The following table gives surface energy, band gap, ionisation energy and electron affinity for 9 films that contain hafnium, as calculated by VASP at the PBEsol level.

| crystal | crystal structure | film | surface energy (J/m²) | band gap (eV) | ionisation energy (eV) | electron affinity (eV) |
|---|---|---|---|---|---|---|
| HfNF(110) | half-Heusler | 9.1 Å | 1.230 | 3.112 | 5.039 | 1.9 |
| Sr2ZrHfN4(010) | C2/m | 5.0 Å | 2.000 | 0.178 | 2.674 | 2.5 |
| Sr2HfTiO6(100) | I4/m | 8.4 Å | 1.222 | 2.979 | 6.147 | 3.2 |
| HfTiO4(001) | P2/c | 5.0 Å | 1.208 | 2.844 | 6.066 | 3.2 |
| RbHfAgTe3(010) | P2_1/m | 8.3 Å | 0.331 | 1.155 | 4.647 | 3.5 |
| ZrHfO4(100) | Cmmm | 13.7 Å | 1.028 | 3.637 | 7.439 | 3.8 |
| HfTa2O6(11-20) | P-3m1 | 7.2 Å | 0.694 | 0.269 | 4.248 | 4.0 |
| HfVO4(001) | P2_1/c | 5.1 Å | 1.125 | 0.314 | 4.536 | 4.2 |
| HfSe2(001) | P2_1/c | 16.2 Å | 0.725 | 0.817 | 5.351 | 4.5 |

Crystals with a higher surface energy tend to have a smaller electron affinity. HfVO4(001) departs from the tendency relative to RbHfAgTe3(010): surface energy 1.125 J/m² against 0.331 J/m², electron affinity 4.2 eV against 3.5 eV. Its electron affinity is thus larger although its surface energy is higher.

Of all entries, HfSe2(001) has the largest electron affinity, at 4.5 eV, and HfNF(110) the smallest, at 1.9 eV. HfNF(110) and HfTiO4(001) have nearly the same surface energy (1.230 J/m² and 1.208 J/m²) but clearly different electron affinity (1.9 eV and 3.2 eV).